We ran PBE+U calculations in VASP on 11 crystals that contain iron and collected their band gap on the k-point mesh and volume per atom in the table below. Zero stands for any gap under 0.1 eV. Unlike the other columns, the mean atomic mass is simply worked out from the formula.

| crystal | structure | gap on the k-point mesh (eV) | volume per atom (Å³) | mean atomic mass (u) |
|---|---|---|---|---|
| Gd3Fe2Pt5Sb4 | C2/m | 0.00 | 20.3 | 146.1 |
| Gd4Ga6FeGe6 | Im-3m | 0.00 | 19.2 | 90.5 |
| Sr2FeSb2O6 | I4/mmm | 0.00 | 15.1 | 51.9 |
| GdAlFe4 | P6/mmm | 0.00 | 15.1 | 67.9 |
| Rb4Fe3HgF12 | R-3m | 0.89 | 17.6 | 46.9 |
| FeNiAs2O8 | Pc | 1.69 | 17.1 | 32.7 |
| Rb4Fe2NiO6 | C2/m | 1.81 | 19.3 | 46.8 |
| NaTa4Fe5O18 | Cm | 1.92 | 11.2 | 46.9 |
| FeWO3F2 | Cmcm | 3.01 | 13.8 | 46.5 |
| K2NaFe2F7 | Ccce | 3.06 | 15.3 | 28.8 |
| Cs2RbFe2F9 | P6_3/mmc | 3.99 | 19.0 | 45.3 |

There is a rough trend in the table: a larger band gap on the k-point mesh mostly comes with a lower mean atomic mass. For NaTa4Fe5O18 and FeNiAs2O8 the rule breaks down. The band gap on the k-point mesh is 1.92 eV for NaTa4Fe5O18 and 1.69 eV for FeNiAs2O8, while the mean atomic mass is 46.9 u for NaTa4Fe5O18 and 32.7 u for FeNiAs2O8, so the mean atomic mass of NaTa4Fe5O18 is higher. Averaged over the 3 crystals that contain gadolinium, the band gap on the k-point mesh is 0.00 eV, compared with 2.05 eV for the remaining ones.